Using MACE 0.3.16 with MACE-MPA-0, the formation energy, density and mean nearest-neighbour distance were computed for 9 crystals that contain niobium. The table below summarises the results. Unlike the other columns, the mean atomic mass was taken from the formula rather than calculated.

\begin{tabular}{lrrrr}
\hline
crystal & mean atomic mass (u) & formation energy (eV/atom) & density (g/cm³) & mean nearest-neighbour distance (Å) \\
\hline
Zr2HfNbO8 (Pmm2) & 48 & -3.2878 & 7.1 & 2.0667 \\
Nb3Ni8 (C2/m) & 68 & -0.2628 & 8.8 & 2.5855 \\
TiTaNbRu9 (P4mm) & 103 & -0.1639 & 11.5 & 2.7372 \\
Nb3W (P4/mmm) & 116 & -0.0135 & 10.8 & 2.8304 \\
TaNbO5 (Pmn2\_1) & 51 & -2.8828 & 5.8 & 1.9015 \\
ZrNb3 (Cmmm) & 92 & 0.0449 & 7.9 & 2.7895 \\
RbLiTaNbO6 (R3m) & 46 & -2.6415 & 5.7 & 2.0141 \\
Nb2AsP (Cc) & 73 & -0.8150 & 7.4 & 2.5488 \\
TiNbCo4 (R-3m) & 63 & -0.2318 & 8.3 & 2.4914 \\
\hline
\end{tabular}

Crystals with a higher mean atomic mass tended to have a larger mean nearest-neighbour distance as well. One exception was TiTaNbRu9, whose mean atomic mass of 103 u was higher than the 92 u of ZrNb3, while its mean nearest-neighbour distance, 2.7372 Å, was smaller than that of ZrNb3, 2.7895 Å. The mean nearest-neighbour distance ranged from 1.9015 Å for TaNbO5 to 2.8304 Å for Nb3W.